### Table of defect formation energy, maximum shift of a host atom, outward shift of the neighbours and gap between filled and empty levels for a set of point defects in crystals that contain oxygen

The table below lists the defect formation energy, maximum shift of a host atom, outward shift of the neighbours and gap between filled and empty levels of 11 point defects in crystals that contain oxygen, all calculated with PW91 in SIESTA.

| crystal | crystal structure | defect | defect formation energy (eV) | max. shift of a host atom (Å) | mean outward shift of neighbours (Å) | gap between filled and empty levels (eV) |
|---|---|---|---|---|---|---|
| ZrHfO4 | P-4m2 | Hf vacancy, cell of 23 atoms | 16.104 | 0.2 | 0.103 | 0.2 |
| SrMoO4 | I4_1/a | Sr vacancy, cell of 23 atoms | 11.239 | 0.3 | 0.101 | 0.0 |
| Mg2ZnCdO4 | P3m1 | Mg vacancy (site 2 of 2), cell of 31 atoms | 8.575 | 0.3 | 0.188 | 0.0 |
| SnO2 | P4_2/mnm | Sn vacancy, cell of 23 atoms | 6.232 | 0.1 | 0.050 | 0.0 |
| CaMgZnO3 | P3m1 | O vacancy (next to 3 Mg and 1 Zn), cell of 23 atoms | 5.357 | 0.3 | −0.036 | 1.3 |
| MgCO3 | R-3c | O vacancy, cell of 39 atoms | 5.000 | 0.2 | −0.189 | 3.3 |
| TiO2 | P4_2/mnm | Ti vacancy, cell of 23 atoms | 4.986 | 0.5 | 0.206 | 0.1 |
| MgZn5O6 | P3m1 | O vacancy (site 2 of 6), cell of 35 atoms | 4.121 | 0.3 | −0.210 | 1.4 |
| HfSnO4 | Cmmm | O vacancy (next to 1 Hf and 2 Sn), cell of 23 atoms | 3.947 | 0.2 | −0.058 | 0.8 |
| KNa2AuO2 | Pnnm | O vacancy, cell of 23 atoms | 3.409 | 0.3 | −0.055 | 1.5 |
| WMoO6 | P4mm | W-on-Mo antisite, cell of 32 atoms | −0.956 | 0.0 | 0.005 | 0.1 |

The Ti vacancy in TiO2 stands out with the largest outward shift of the neighbours in the table (0.206 Å), and the O vacancy in MgZn5O6 has the smallest outward shift of the neighbours (−0.210 Å). Crystals with a larger outward shift of the neighbours mostly have a smaller gap between filled and empty levels, though the trend is not strict. Not every crystal fits, though. The Ti vacancy in TiO2 has an outward shift of the neighbours of 0.206 Å against 0.101 Å for the Sr vacancy in SrMoO4, but its gap between filled and empty levels, at 0.1 eV, is larger than the 0.0 eV of the Sr vacancy in SrMoO4. The same happens with the Hf vacancy in ZrHfO4 and the Sn vacancy in SnO2. Although the Hf vacancy in ZrHfO4 has the larger outward shift of the neighbours of the two (0.103 Å versus 0.050 Å), its gap between filled and empty levels is larger, with 0.2 eV for the Hf vacancy in ZrHfO4 against 0.0 eV for the Sn vacancy in SnO2.

All defects here are neutral. Their energies are for atoms exchanged with the pure elements.